# Crystals of space group Pm and their density, minimum direct gap and mean nearest-neighbour distance

Here we collect 11 crystals of space group Pm. For each one the table gives the density, minimum direct gap and mean nearest-neighbour distance, calculated with r2SCAN+rVV10 using the unnamed code.

```
crystal      density (g/cm³)  minimum direct gap (eV)  mean nearest-neighbour distance (Å)
AlGa4In3Sb8             5.48                    0.237                               2.6745
Sb4Te4SeS               5.94                    0.388                               2.8087
Pb4TeSeS2               7.70                    0.575                               2.8865
Bi3SbTe6                7.28                    0.588                               3.0579
Sn4TeSeS2               5.64                    0.950                               2.6796
Ge4TeSeS2               4.93                    1.042                               2.4749
Sc3SbTe3Se3             5.19                    1.226                               2.7452
WMoSeS3                 6.72                    1.628                               2.4239
CrMo3O12                4.55                    1.716                               1.7245
CrTeO6                  4.16                    1.725                               1.7086
Th2SeS5                 5.54                    2.180                               2.5087
```

The density ranges from 4.16 g/cm³ for CrTeO6 up to 7.70 g/cm³ for Pb4TeSeS2. On the whole, a larger mean nearest-neighbour distance goes with a higher density in this table. Expect some exceptions. An example that breaks the pattern: Sc3SbTe3Se3 (mean nearest-neighbour distance 2.7452 Å, density 5.19 g/cm³) and WMoSeS3 (mean nearest-neighbour distance 2.4239 Å, density 6.72 g/cm³). Although the mean nearest-neighbour distance of Sc3SbTe3Se3 is larger, its density is lower. Replacing one element by the next heavier member of its group raises the density at each step: Ge4TeSeS2 4.93 g/cm³, Sn4TeSeS2 5.64 g/cm³, Pb4TeSeS2 7.70 g/cm³.